Calculated estimated Vickers hardness, elastic constant C12 and Poisson's ratio of crystals that contain phosphorus

Using GPAW at the PBE level, the estimated Vickers hardness, elastic constant C12 and Poisson's ratio were computed for 12 crystals that contain phosphorus, and the table below reports them.

| crystal | structure | estimated Vickers hardness (GPa) | C12 (GPa) | Poisson's ratio |
|---|---|---|---|---|
| B2PN | R3m | 27.6 | 101.8 | 0.169 |
| Al4PN3 | P-43m | 12.7 | 113.8 | 0.263 |
| GaB2P3 | P3m1 | 12.6 | 47.9 | 0.208 |
| Al3AsP2 | P3m1 | 6.7 | 48.0 | 0.259 |
| Ga3As2P | P3m1 | 6.4 | 39.5 | 0.239 |
| Al2AsP | P3m1 | 6.3 | 50.3 | 0.264 |
| In2BP3 | I-4m2 | 6.0 | 34.3 | 0.283 |
| Al4SbAsP2 | P-42m | 6.0 | 50.3 | 0.258 |
| Al3SbAsP | P3m1 | 5.6 | 37.8 | 0.257 |
| AlIn2As2P | P3m1 | 4.8 | 37.3 | 0.270 |
| InP | wurtzite | 4.7 | 43.2 | 0.280 |
| In4AsP3 | P-43m | 4.6 | 43.0 | 0.278 |

Among all entries, In2BP3 shows the highest Poisson's ratio and B2PN the lowest Poisson's ratio, with values of 0.283 and 0.169 respectively. Across the table, crystals with a higher Poisson's ratio mostly have a lower estimated Vickers hardness, although the link is not strict. Not every pair fits the tendency. The Poisson's ratio of Al4PN3 (0.263) is higher than that of Ga3As2P (0.239), but the estimated Vickers hardness of Al4PN3, 12.7 GPa, is higher than the 6.4 GPa found for Ga3As2P. If the crystals that contain boron are taken separately, their 3 values of Poisson's ratio average 0.220, whereas the others average 0.263.